Table of surface energy and mean nearest-neighbour distance for films that contain sulfur

Below are 13 films that contain sulfur. For each, the surface energy and mean nearest-neighbour distance were calculated with PET-OMAD-S, using UPET.

| crystal | crystal structure | film | surface energy (J/m²) | mean nearest-neighbour distance (Å) |
|---|---|---|---|---|
| PbS(110) | rock salt | 10.4 Å | 0.554 | 2.8417 |
| HfSnS4(110) | Imma | 10.2 Å | 0.457 | 2.4693 |
| Cd2SeS(100) | Pmn2_1 | 6.2 Å | 0.358 | 2.5021 |
| CuAsS(100) | Pnma | 17.1 Å | 0.428 | 2.2460 |
| Pb2SeS(11-20) | R-3m | 10.8 Å | 0.523 | 2.8633 |
| K3SbS4(001) | I-43m | 19.2 Å | 0.226 | 2.6446 |
| Cd2Pb3Te2S3(11-20) | R3m | 4.2 Å | 0.183 | 2.6613 |
| Rb2S3(100) | Cmc2_1 | 3.7 Å | 0.262 | 2.5039 |
| Zn2Cd3Se3S2(010) | Cm | 6.2 Å | 0.411 | 2.3955 |
| ZnS(10-10) | wurtzite | 16.7 Å | 0.464 | 2.2860 |
| RbKS3(100) | Cmc2_1 | 7.4 Å | 0.246 | 2.5078 |
| GaInS3(010) | Cm | 3.8 Å | 0.310 | 2.2686 |
| Na3LiS4(11-20) | P-6m2 | 8.6 Å | 0.370 | 2.4068 |

The table gives no sign of a clear link between the surface energy and the mean nearest-neighbour distance. The surface energy reaches its maximum for PbS(110) and its minimum for Cd2Pb3Te2S3(11-20). The two values are 0.554 J/m² and 0.183 J/m².